Crystals that contain tungsten: calculated band gaps

Below are calculated values of the band gaps for 11 crystals that contain tungsten, obtained with LDA in GPAW. We took structures that had already been relaxed with r2SCAN+D3(BJ). The mean atomic mass is not a result of the calculations but follows directly from the formula.

| crystal | structure | band gap (eV) | mean atomic mass (u) |
|---|---|---|---|
| W3MoTe5Se3 | Pm | 0.000 | 126.87 |
| TiW2MoSe8 | Pmm2 | 0.000 | 95.27 |
| NbWSe2S2 | Pm | 0.000 | 83.13 |
| W4TeSe3S4 | Pm | 0.757 | 102.34 |
| WSeS | P-3m1 | 0.783 | 98.29 |
| WMoSe3S | Pm | 0.798 | 91.46 |
| WMoTe4 | Cm | 0.823 | 131.70 |
| WMoSe4 | Pmmn | 0.845 | 99.28 |
| W4TeSe4S3 | Cm | 0.853 | 106.25 |
| WMoS4 | Cm | 0.866 | 68.01 |
| WMoSe4 | Cm | 0.877 | 99.28 |

Replacing one element by its heavier group neighbours does not shift the band gap the same way at each step: WMoS4 0.866 eV, WMoSe4 (Cm) 0.877 eV, WMoTe4 0.823 eV. Across this set, knowing the band gap of a crystal says little about its mean atomic mass. WMoS4 and WMoSe4 (Cm) have nearly the same band gap (0.866 eV and 0.877 eV), yet their mean atomic mass differs clearly, 68.01 u against 99.28 u.

Measured band gaps are usually larger than those calculated with LDA.